## Calculated density and volume per atom of crystals of space group P-6m2

What follows is a table of density and volume per atom for 10 crystals of space group P-6m2, computed with VASP 6.6.1 at the PBE level. Unlike the other columns, the mean atomic mass is not calculated in these runs. It is derived from the formula alone.

| crystal | density (g/cm³) | mean atomic mass (u) | volume per atom (Å³) |
|---|---|---|---|
| BeAl3 | 2.542 | 22.5 | 14.7 |
| MgNb2O4 | 5.025 | 39.2 | 12.9 |
| Fe4Si | 6.571 | 50.3 | 12.7 |
| AlGa2 | 5.089 | 55.5 | 18.1 |
| Fe2Co3 | 8.479 | 57.7 | 11.3 |
| ScGa5S | 4.047 | 60.8 | 24.9 |
| Ti2Ga3 | 5.820 | 61.0 | 17.4 |
| PtSi4Ge | 6.291 | 63.3 | 16.7 |
| Ga2Cd3O | 7.083 | 82.1 | 19.2 |
| NbSe2I | 4.933 | 94.4 | 31.8 |

The volumes per atom and mean atomic masses in the table broadly rise together, so that a crystal with a larger volume per atom usually also has a higher mean atomic mass. Set against Fe2Co3, BeAl3 breaks the pattern: with 14.7 Å³ its volume per atom is larger than the 11.3 Å³ of Fe2Co3, but with 22.5 u its mean atomic mass is lower than the 57.7 u of Fe2Co3.

Another case of this kind involves AlGa2 and PtSi4Ge. With 18.1 Å³, the volume per atom of AlGa2 is larger than the 16.7 Å³ found for PtSi4Ge, and yet the mean atomic mass of AlGa2 (55.5 u) is lower than that of PtSi4Ge (63.3 u). The volume per atom ranges from 11.3 Å³ for Fe2Co3 up to 31.8 Å³ for NbSe2I.